Listed here are 14 crystals of space group Cm together with their band gap, formation energy and effective hole mass, as calculated in VASP 6.6.1 at the PBEsol level.

\begin{tabular}{lrrr}
\hline
crystal & band gap (eV) & formation energy (eV/atom) & hole mass (mₑ) \\
\hline
ScAl2Ga3N6 & 2.73 & -1.067 & 1.5 \\
Sc4AlGa3In2N10 & 0.91 & -0.958 & 0.7 \\
Cs3Mg3BrCl8 & 4.63 & -1.999 & 1.5 \\
Al2B4Sb2As3P & 0.38 & 0.090 & 0.3 \\
Al5In2SbAsP5 & 0.79 & -0.367 & 0.4 \\
Zr2WMoO10 & 0.75 & -2.610 & 1.9 \\
LaSc5Al2O12 & 3.86 & -3.419 & 2.2 \\
AlGa2BAs4 & 0.48 & -0.157 & 0.1 \\
Al6Sb3As2P & 0.40 & -0.242 & 0.2 \\
Cs2Ge2Br3Cl3 & 0.74 & -1.327 & 0.1 \\
Ga4InBN6 & 1.40 & -0.442 & 0.5 \\
Rb2KNaS6 & 1.30 & -0.787 & 2.5 \\
Mg2ZnPbTe4 & 1.06 & -0.512 & 0.6 \\
Mg2Cd6Te3Se4S & 0.69 & -0.615 & 0.3 \\
\hline
\end{tabular}

Although the band gap is nearly equal for Zr2WMoO10 and Cs2Ge2Br3Cl3 (0.75 eV against 0.74 eV), their effective hole mass differs markedly: 1.9 mₑ against 0.1 mₑ. Where the band gap is larger, the effective hole mass is usually larger too, although the relation is not strict.

Compare Ga4InBN6 and Zr2WMoO10: the band gap is larger for Ga4InBN6 (1.40 eV as opposed to 0.75 eV), yet the effective hole mass of Ga4InBN6 is smaller, at 0.5 mₑ against 1.9 mₑ. The 4 crystals that contain arsenic have a mean effective hole mass of 0.2 mₑ. For the remainder the mean is 1.2 mₑ.

The band gaps here come from PBEsol, which usually underestimates them compared with measurement.